### Crystals that contain zinc, with calculated elastic constant C11, formation energy and transverse speed of sound

The table below lists the elastic constant C11, formation energy and transverse speed of sound of 9 crystals that contain zinc, all calculated with PBEsol+D3(BJ) in SIESTA.

```
crystal     structure  C11 (GPa)  formation energy (eV/atom)  transverse speed of sound (km/s)
ZnSnO3            R32        281                      -1.646                              3.02
Ca2ZnN2        I4/mmm        180                      -1.116                              3.58
Zn4SeS3         P-43m        108                      -0.706                              2.71
Zn4CdSe3S2      I-4m2        113                      -0.589                              2.27
Zn5Te2S3        I-4m2        113                      -0.478                              2.21
ZnAlAsSe          R3m        120                      -0.448                              2.66
ZnHgSe2         P-4m2         97                      -0.317                              1.49
Zn4Te3Se        P-43m         74                      -0.215                              1.99
Zn2HgTe2Se      I-4m2         80                      -0.177                              1.59
```

In general, the elastic constant C11 falls as the formation energy rises, though not in every case. The trend does not hold for ZnAlAsSe and Zn4SeS3. Although the formation energy of ZnAlAsSe is higher (-0.448 eV/atom compared with -0.706 eV/atom), its elastic constant C11 of 120 GPa is higher than the 108 GPa of Zn4SeS3. Averaged over the 6 crystals that contain selenium, the elastic constant C11 is 99 GPa. The remaining crystals average 191 GPa. Among the crystals listed, ZnSnO3 has the highest elastic constant C11, at 281 GPa, while Zn4Te3Se has the lowest, at 74 GPa.